# Volume per atom, maximum zone-centre phonon frequency without LO shift and density across crystals of space group Cmmm

Below are 17 crystals of space group Cmmm with their volume per atom, maximum zone-centre phonon frequency without LO shift and density, calculated with PET-OMat-S using UPET. The mean atomic mass comes straight from the formula, not from the calculations.

| crystal | volume per atom (Å³) | mean atomic mass (u) | max. phonon at Γ, no LO shift (cm⁻¹) | density (g/cm³) |
|---|---|---|---|---|
| MgCuF4 | 11.511 | 27.31 | 501 | 3.939 |
| Ti8CN7 | 9.694 | 30.81 | 640 | 5.278 |
| TiNbO4 | 11.500 | 34.13 | 635 | 4.928 |
| SnSiO4 | 10.218 | 35.13 | 795 | 5.710 |
| ZrV3N4 | 9.659 | 37.51 | 632 | 6.449 |
| YSc2InN4 | 12.738 | 43.71 | 599 | 5.698 |
| AlMo2B2 | 11.096 | 48.10 | 727 | 7.199 |
| Mn2Ni2N | 10.678 | 48.25 | 510 | 7.504 |
| ZrTi2NbSi4 | 15.988 | 49.03 | 384 | 5.092 |
| Fe4Co5Pt | 11.996 | 71.31 | 285 | 9.872 |
| MnFe6Pt | 12.069 | 73.14 | 287 | 10.063 |
| CsRbFe4As4 | 21.765 | 74.14 | 295 | 5.657 |
| Y2MgNiAu | 22.086 | 91.56 | 218 | 6.884 |
| HfMnGa2 | 16.359 | 93.22 | 214 | 9.462 |
| Hf3PbSe8 | 27.961 | 114.54 | 227 | 6.802 |
| MnNi2Pt3Ru2 | 13.629 | 119.96 | 224 | 14.616 |
| TaAg | 17.834 | 144.41 | 159 | 13.446 |

The range of maximum zone-centre phonon frequency without LO shift runs from 159 cm⁻¹ for TaAg up to 795 cm⁻¹ for SnSiO4. On the whole, the mean atomic mass drops as the maximum zone-centre phonon frequency without LO shift rises, though not in every case. The tendency does not hold for AlMo2B2 and MgCuF4. With 727 cm⁻¹, AlMo2B2 has a higher maximum zone-centre phonon frequency without LO shift than MgCuF4 (501 cm⁻¹), while its mean atomic mass, 48.10 u, is higher than that of MgCuF4 (27.31 u). The 4 crystals that contain nitrogen have a mean maximum zone-centre phonon frequency without LO shift of 595 cm⁻¹, the rest one of 381 cm⁻¹.